With VASP 6.6.1, the density and volume per atom were computed at the PBE level for 12 crystals of space group R-3 that contain oxygen, which are collected in the following table. The mean atomic mass listed in the table follows from the formula of each crystal rather than from the computed results.

| crystal | density (g/cm³) | volume per atom (Å³) | mean atomic mass (u) |
|---|---|---|---|
| TiGeO3 | 3.57 | 15.675 | 33.70 |
| ScGaO3 | 4.90 | 11.022 | 32.54 |
| LuAl3O6 | 5.90 | 9.904 | 35.19 |
| NiSnO3 | 6.51 | 11.498 | 45.08 |
| ZrCdB2O6 | 4.70 | 11.348 | 32.12 |
| ZrHgB2O6 | 5.79 | 11.746 | 40.94 |
| CaZrO3 | 4.26 | 13.969 | 35.86 |
| CdSnO3 | 6.81 | 13.612 | 55.82 |
| ZrZnB2O6 | 4.44 | 10.261 | 27.42 |
| MoSnH2O6 | 5.70 | 9.112 | 31.27 |
| La2MgWO6 | 7.60 | 12.718 | 58.20 |
| NaTaO3 | 6.26 | 13.360 | 50.39 |

The density and the mean atomic mass largely increase together: the higher the mean atomic mass, the higher the density in most cases. One deviation is found for CaZrO3 and MoSnH2O6. The mean atomic mass is 35.86 u for CaZrO3 and 31.27 u for MoSnH2O6, while the density is 4.26 g/cm³ and 5.70 g/cm³, so the density of CaZrO3 is lower despite its higher mean atomic mass. Density is set by mean atomic mass over volume per atom, and the larger volume per atom of CaZrO3 (13.969 Å³ against 9.112 Å³ for MoSnH2O6) more than offsets its heavier atoms. As a result, CaZrO3 is the less dense of the two. A further exception is found for TiGeO3 and ZrCdB2O6: the mean atomic mass of TiGeO3 is higher (33.70 u against 32.12 u), yet its density is lower (3.57 g/cm³ against 4.70 g/cm³). Although the atoms of TiGeO3 are heavier, it is the less dense of the two because they take up more room: 15.675 Å³ per atom against 11.348 Å³ for ZrCdB2O6. When the table is divided into the 4 crystals that contain zirconium and the rest, mean values of the density of 4.80 g/cm³ and 5.91 g/cm³ are found. The mean atomic mass of LuAl3O6 is 35.19 u and that of CaZrO3 is 35.86 u, so the two are close in this respect. Their density, however, is 5.90 g/cm³ and 4.26 g/cm³ respectively.